**Elastic constant C33, mean nearest-neighbour distance and elastic constant C12 of crystals that contain copper**

We ran SevenNet-0 calculations in SevenNet for 12 crystals that contain copper. The table shows the resulting elastic constant C33, mean nearest-neighbour distance and elastic constant C12. Mean atomic masses were not calculated. They were taken from the formulas.

| crystal | structure | mean atomic mass (u) | C33 (GPa) | mean nearest-neighbour distance (Å) | C12 (GPa) |
|---|---|---|---|---|---|
| Zr3Ga2Cu4 | P-62m | 74.1 | 164 | 2.5551 | 109 |
| CuSbSO | R3m | 58.3 | 41 | 2.2405 | 123 |
| BaCuO3 | P6_3/mmc | 49.8 | 133 | 2.1255 | 68 |
| MgCuO2 | R-3m | 30.0 | 258 | 2.1244 | 219 |
| Cu2Pt3 | P-3m1 | 142.5 | 254 | 2.5395 | 182 |
| AlCoCu2 | P-3m1 | 53.3 | 278 | 2.5658 | 141 |
| TiTaCu2 | P-6m2 | 89.0 | 179 | 2.7183 | 155 |
| NiCuPt2 | P-6m2 | 128.1 | 309 | 2.6719 | 232 |
| Ta2CuIr | I4/mmm | 154.4 | 272 | 2.7796 | 155 |
| ScCuSe2 | R-3m | 66.6 | 188 | 2.3969 | 28 |
| CaCuS2 | P4/mmm | 41.9 | 68 | 2.4788 | 74 |
| Zr2Cu3Ag | P3m1 | 80.2 | 193 | 2.7465 | 109 |

Crystals with a higher elastic constant C12 mostly have a higher elastic constant C33 as well. The tendency does not hold for CuSbSO compared with ScCuSe2. CuSbSO has the higher elastic constant C12, 123 GPa against 28 GPa. Its elastic constant C33 of 41 GPa is still lower than the 188 GPa of ScCuSe2. Likewise, Cu2Pt3 and AlCoCu2 do not follow the tendency. The elastic constant C12 is higher for Cu2Pt3 (182 GPa) than for AlCoCu2 (141 GPa). The elastic constant C33 of Cu2Pt3 is nonetheless lower (254 GPa vs. 278 GPa).